### Volume per atom, density and formation energy of crystals that contain zinc

Calculations with PBEsol, run in GPAW, supply the volume per atom, density and formation energy of the 9 crystals that contain zinc in the table. Unlike the other columns, the mean atomic mass needs no calculation, since the formula fixes it.

```
crystal              volume per atom (Å³)  mean atomic mass (u)  density (g/cm³)  formation energy (eV/atom)
MgZnSe2 (Imma)                     19.294                  61.9            5.328                      -0.817
ZnSi2GeP4 (I-4)                    19.105                  39.8            3.456                      -0.075
MnZnSe2 (Cm)                       22.857                  69.6            5.054                      -0.452
SrZn2Sb2 (P-3m1)                   26.329                  92.4            5.826                      -0.467
NaZn4Bi2 (R-3m)                    22.525                 100.4            7.398                       0.085
Mg2ZnO3 (P-6m2)                    11.164                  27.0            4.016                      -2.272
Zn2Ru4GeSn (P4/mmm)                13.990                  90.8           10.777                      -0.053
Zn4Se3S (P4/mmm)                   17.685                  66.3            6.226                      -0.440
ZnHg5Te6 (P31m)                    33.296                 152.8            7.622                      -0.199
```

- The volume per atom ranges from 11.164 Å³ for Mg2ZnO3 to 33.296 Å³ for ZnHg5Te6.
- As a rule, the crystals with the higher mean atomic mass also show the larger volume per atom.
- Compare Zn2Ru4GeSn with MgZnSe2: the mean atomic mass of Zn2Ru4GeSn, 90.8 u, exceeds that of MgZnSe2, 61.9 u, yet the volume per atom of Zn2Ru4GeSn, 13.990 Å³, is smaller than the 19.294 Å³ of MgZnSe2.
- For SrZn2Sb2 the mean atomic mass is 92.4 u and for Zn2Ru4GeSn it is 90.8 u, almost the same, but the volume per atom reaches 26.329 Å³ and 13.990 Å³ respectively.